### Computed elastic constant C13 and transverse speed of sound for a set of crystals of four elements

The table contains 9 crystals of four elements. For each crystal it shows the elastic constant C13 and transverse speed of sound, calculated with SevenNet-l3i5 in SevenNet 0.13.0.

| crystal | structure | C13 (GPa) | transverse speed of sound (km/s) |
|---|---|---|---|
| NaLaRu2O6 | P4/mmm | 136 | 2.7 |
| TiPbTeO2 | P4mm | 47 | 1.8 |
| Sr2NbAlO6 | P4/mmm | 98 | 4.3 |
| AlInSbN | R3m | 53 | 1.7 |
| NbAlMoC | P-6m2 | 128 | 3.1 |
| Y2ScInN4 | R-3m | 99 | 4.0 |
| HfTiCN | P3m1 | 136 | 3.6 |
| ScInCdO4 | R3m | 87 | 2.6 |
| Al6CoCu2Ag | P3m1 | 75 | 2.6 |

Crystals with a higher transverse speed of sound mostly have a higher elastic constant C13 as well. This is a tendency, not a strict rule. The tendency does not hold for Sr2NbAlO6 and NaLaRu2O6. For Sr2NbAlO6, the transverse speed of sound is 4.3 km/s and the elastic constant C13 is 98 GPa. For NaLaRu2O6, they are 2.7 km/s and 136 GPa. So Sr2NbAlO6 has the higher transverse speed of sound but the lower elastic constant C13. Sr2NbAlO6 has the highest transverse speed of sound, 4.3 km/s. AlInSbN has the lowest, 1.7 km/s.